**On the formation energy, mean nearest-neighbour distance and density of crystals that contain bismuth**

Calculations with PBEsol in CP2K gave the formation energy, mean nearest-neighbour distance and density of 9 crystals that contain bismuth, which are collected in the table below.

| crystal | structure | formation energy (eV/atom) | mean nearest-neighbour distance (Å) | density (g/cm³) |
|---|---|---|---|---|
| Sn3Bi2 | P-3m1 | 0.08 | 3.22 | 7.582 |
| BiSb6As | R3m | 0.03 | 2.88 | 6.805 |
| BiSb3 | R-3m | 0.01 | 2.97 | 7.294 |
| Bi2Sb2P3Br3 | Cm | -0.02 | 2.65 | 5.566 |
| Co2Pd2BiSbAs2 | Pmm2 | -0.06 | 2.52 | 9.498 |
| Na5Sr2Bi3 | I4/mmm | -0.48 | 3.36 | 4.276 |
| Cs2BiSbTe4 | C2/m | -0.57 | 3.30 | 5.707 |
| NbBiO2 | R-3m | -1.53 | 2.36 | 7.809 |
| BaBiO3 | C2/m | -1.86 | 2.29 | 7.664 |

The table showed a tendency for the mean nearest-neighbour distance to be smaller in crystals where the density was higher. This tendency did not hold for Sn3Bi2 and Bi2Sb2P3Br3. Although Sn3Bi2 had the higher density (7.582 g/cm³ against 5.566 g/cm³), its mean nearest-neighbour distance of 3.22 Å was larger than the 2.65 Å of Bi2Sb2P3Br3. Co2Pd2BiSbAs2 and BaBiO3 formed another exception. Even though Co2Pd2BiSbAs2 showed a higher density than BaBiO3 (9.498 g/cm³ and 7.664 g/cm³), the mean nearest-neighbour distance calculated for Co2Pd2BiSbAs2, 2.52 Å, was larger than the 2.29 Å calculated for BaBiO3.